We calculate the minimum direct gaps of 7 crystals that contain oxygen with mBJ, using VASP 6.6.1, and collect the values in the table below. Before these calculations, we relax all crystal structures with PBEsol. We take the mean atomic mass from the formula, not from the calculations.

```
crystal	structure	minimum direct gap (eV)	mean atomic mass (u)
Li2TiO3	C2/c	3.67	18.29
Zr3SiO8	P2/m	3.78	35.81
SrTiO3	P4mm	3.37	36.70
Li2VBiO6	R3	2.12	36.98
Li2NbBiO6	R-3	2.28	41.18
Y2TaNbO8	P-4m2	3.22	48.30
ZrHf3O8	I-42m	5.76	62.89
```

ZrHf3O8 has the largest minimum direct gap in the table, at 5.76 eV, and Li2VBiO6 the smallest, at 2.12 eV. Sorting by minimum direct gap leaves the mean atomic mass without a recognizable pattern. The 3 crystals that contain lithium have a mean minimum direct gap of 2.69 eV, the others a mean of 4.03 eV.